Here 9 crystals of space group R-3m that contain nitrogen are compared by their minimum optical phonon frequency and birefringence, each value calculated with PBEsol as implemented in Quantum ESPRESSO.

```
crystal    min. optical phonon at Γ (cm⁻¹)  birefringence, extraordinary less ordinary index
Sc2AlInN4                            117.8                                             -0.04
Si5SnN8                              175.2                                              0.07
HfZnN2                                56.3                                             -0.30
KN3                                  127.6                                              0.39
Al4InN5                              117.9                                              0.05
MgSiN2                               281.1                                             -0.07
LiN3                                 110.9                                              0.56
Sr2BN2Cl                              52.6                                              0.07
ZnCN2                                178.0                                              0.87
```

At the top of the range stands ZnCN2, with a birefringence of 0.87. At the bottom stands HfZnN2, with -0.30. Comparing birefringence with minimum optical phonon frequency row by row, no consistent pattern appears.